Crystals of space group R3c that contain oxygen: net spin moment per atom and band gap

We use VASP with r2SCAN to calculate the net spin moment per atom and band gap of 7 crystals of space group R3c that contain oxygen. The table shows the results. We first relax all structures with PBE and then carry out the calculations on them.

| crystal | net moment per atom (μB) | band gap (eV) |
|---|---|---|
| MnGeO3 | 0.00 | 0.39 |
| ZrMnO3 | 0.00 | 2.90 |
| YTiO3 | 0.20 | 0.00 |
| CrGaO3 | 0.60 | 2.36 |
| CrInO3 | 0.60 | 1.86 |
| YFeO3 | 0.99 | 0.00 |
| ScFeO3 | 1.00 | 1.22 |

YFeO3 and ScFeO3 have nearly the same net spin moment per atom (0.99 μB and 1.00 μB), but their band gaps differ clearly (0.00 eV and 1.22 eV). In this table, the net spin moment per atom and the band gap show no clear relation.